Crystals that contain yttrium: elastic constant C13, elastic constant C12 and electronic permittivity

We ran PBEsol in VASP on 8 crystals that contain yttrium. What came out is the elastic constant C13, elastic constant C12 and electronic permittivity you see in the table.

\begin{tabular}{lrrr}
\hline
crystal & C13 (GPa) & C12 (GPa) & electronic relative permittivity \\
\hline
CsYTe2 (R-3m) & 20 & 14.6 & 6.91 \\
Y2S3 (P-3m1) & 60 & 67.5 & 7.47 \\
YInN2 (P3m1) & 99 & 108.4 & 9.50 \\
Y2AlGaO6 (P-6m2) & 148 & 122.2 & 4.04 \\
YGaO3 (P3m1) & 66 & 123.2 & 4.87 \\
YGa2InN4 (P-42m) & 125 & 125.9 & 7.29 \\
Y2ScAlO6 (P-6m2) & 126 & 131.9 & 4.08 \\
YScAl2O6 (P-3m1) & 152 & 134.6 & 4.00 \\
\hline
\end{tabular}

For the electronic permittivity, the two ends are YInN2 at 9.50 and YScAl2O6 at 4.00. The electronic permittivity and the elastic constant C13 mostly pull in opposite directions. The crystals with the higher electronic permittivity tend to have the lower elastic constant C13. Here's an exception. The electronic permittivity of YInN2, 9.50, is higher than the 6.91 of CsYTe2. Even so, the elastic constant C13 of YInN2 is higher: 99 GPa, where CsYTe2 has 20 GPa. Another exception is YGa2InN4 and YGaO3. Of the two, YGa2InN4 has the higher electronic permittivity, 7.29 to 4.87. Yet the elastic constant C13 of YGa2InN4 is higher, 125 GPa to 66 GPa. Now group them. Crystals that contain oxygen: 4 of them, mean electronic permittivity 4.25. All the others: mean electronic permittivity 7.79.